### Calculated ionisation energy, electron affinity and band gap for films that contain germanium

What follows are calculated ionisation energy, electron affinity and band gap for 12 films that contain germanium. I did the calculations in Quantum ESPRESSO 7.5 at the LDA level. The structures themselves come from an earlier relaxation with PBE.

| crystal | crystal structure | film | ionisation energy (eV) | electron affinity (eV) | band gap (eV) |
|---|---|---|---|---|---|
| GeTe(11-20) | R3m | 16.9 Å | 5.03 | 4.405 | 0.629 |
| Sc2GeTe4(100) | I-4m2 | 8.9 Å | 5.05 | 4.477 | 0.573 |
| SiGe(0001) | R-3m | 12.9 Å, H-capped | 4.74 | 3.865 | 0.877 |
| Si4Ge(100) | C2/m | 11.3 Å, H-capped | 4.92 | 3.866 | 1.054 |
| Ge15Sb2N18(0001) | – | 8 Å, Sb at the surface | 5.36 | 4.651 | 0.714 |
| Ge15As2N18(0001) | – | 8 Å, As at the surface | 5.77 | 4.922 | 0.844 |
| SiGeO4(010) | P2_1/c | 8.7 Å | 8.69 | 5.974 | 2.717 |
| Ga2SiGeO7(010) | Cm | 8.1 Å | 7.72 | 5.918 | 1.799 |
| Ge3N4(0001) | – | 8 Å, N at the surface | 6.25 | 5.581 | 0.667 |
| Si2GeC(11-20) | P3m1 | 7.1 Å | 4.90 | 4.590 | 0.313 |
| GeO2(0001) | P3_221 | 7.7 Å | 8.53 | 6.002 | 2.527 |
| Ge15P2N18(0001) | – | 8 Å, P at the surface | 5.99 | 5.082 | 0.906 |

- There is a loose tendency for crystals with a higher ionisation energy to have a larger electron affinity too.
- I'd point out GeTe(11-20) and Si2GeC(11-20) as a counterexample. GeTe(11-20) has an ionisation energy of 5.03 eV and Si2GeC(11-20) one of 4.90 eV, while their electron affinities are 4.405 eV and 4.590 eV, so the electron affinity of GeTe(11-20) is smaller.
- The ionisation energy ranges from 4.74 eV for SiGe(0001) up to 8.69 eV for SiGeO4(010).